Computed maximum gap near the Fermi level and distance to the site's neighbours across point defects in crystals that contain selenium

Below are the maximum gap near the Fermi level and distance to the site's neighbours for 9 point defects in crystals that contain selenium, calculated with r2SCAN+D3(BJ) as implemented in VASP.

```
crystal   crystal structure                      defect  max. gap near the Fermi level (eV)  mean distance to neighbours (Å)
SnSeS                P2_1/m  Sb-doped, cell of 24 atoms                                0.45                             2.90
Sn3Se4S2                 Cm  Sb-doped, cell of 27 atoms                                0.45                             2.90
Sb4Te5Se                R3m   S-doped, cell of 40 atoms                                0.30                             2.70
W3MoSe8               P-6m2  Te-doped, cell of 36 atoms                                0.89                             2.70
Hf2Se3S                P3m1  As-doped, cell of 24 atoms                                0.49                             2.64
SnSe2             CdI2 type   P-doped, cell of 27 atoms                                0.62                             2.60
ZrSnSe3S               P3m1  Al-doped, cell of 24 atoms                                0.65                             2.58
Mo2Se3S                P3m1  Cl-doped, cell of 24 atoms                                0.61                             2.53
GaSe                    R3m  As-doped, cell of 28 atoms                                1.02                             2.41
```

Crystals with a larger distance to the site's neighbours tend to have a smaller maximum gap near the Fermi level, though the trend is not strict. The trend breaks for Te-doped W3MoSe8 relative to Cl-doped Mo2Se3S, where a larger distance to the site's neighbours (2.70 Å rather than 2.53 Å) comes with a maximum gap near the Fermi level that is larger, namely 0.89 eV rather than 0.61 eV. The maximum gap near the Fermi level is largest for As-doped GaSe, at 1.02 eV, and smallest for S-doped Sb4Te5Se, at 0.30 eV.